## Results on effective electron mass, band gap and formation energy for crystals of space group C2/m

Listed here are 11 crystals of space group C2/m with their effective electron mass, band gap and formation energy, each obtained from a PBE calculation in VASP 6.6.1.

| crystal | electron mass (mₑ) | band gap (eV) | formation energy (eV/atom) |
|---|---|---|---|
| ZrHfSn2S8 | 0.2 | 0.32 | -0.9000 |
| Sc4InN5 | 0.4 | 0.75 | -1.4441 |
| Cr2PbAs2H2O10 | 0.9 | 0.80 | -1.4252 |
| Na2AgBi3S6 | 0.2 | 0.89 | -0.5706 |
| SiGeSn2O8 | 0.2 | 1.11 | -1.7870 |
| SiGe4SnN8 | 0.2 | 1.21 | -0.0045 |
| Sr2ZrPbO6 | 0.4 | 1.99 | -2.5154 |
| Mg2HfSn2O8 | 0.3 | 2.22 | -2.3069 |
| LaLuCu2O4 | 0.7 | 2.50 | -2.3853 |
| LuTaO4 | 1.1 | 3.76 | -3.1953 |
| Na3HF2 | 1.0 | 4.22 | -1.8766 |

For band gap, the range runs from 0.32 eV for ZrHfSn2S8 up to 4.22 eV for Na3HF2. Looking across the table, formation energy tends to fall as band gap rises, although the trend is not strict. For SiGe4SnN8 and Sc4InN5, things go the other way: SiGe4SnN8 leads in band gap with 1.21 eV against 0.75 eV, but its formation energy is higher, at -0.0045 eV/atom compared with -1.4441 eV/atom.